Calculated energy above the bulk and band gap of sheets that contain gold

I calculated energy above the bulk and band gap for 9 sheets that contain gold with PBE+D3(BJ), using Quantum ESPRESSO 7.5. The results are collected in the table below.

```
crystal            form  energy above the bulk (J/m²)  band gap (eV)
AuBr       single layer                          0.30            1.9
AuI        single layer                          0.33            1.7
CuAuO4F2       2 layers                          0.28            1.1
AlAuSe2    single layer                          0.41            0.7
LiAuI4         2 layers                          0.32            0.6
Li3AuH4O4      2 layers                          1.25            0.2
InAuSe2        2 layers                          0.39            0.0
AuSbS2         3 layers                          0.68            0.0
GaAuS2         2 layers                          0.50            0.0
```

On the whole, a larger band gap goes with a lower energy above the bulk in this table. Li3AuH4O4 and InAuSe2 are an exception. Li3AuH4O4 has the larger band gap (0.2 eV against 0.0 eV). Yet its energy above the bulk is higher, at 1.25 J/m² against 0.39 J/m².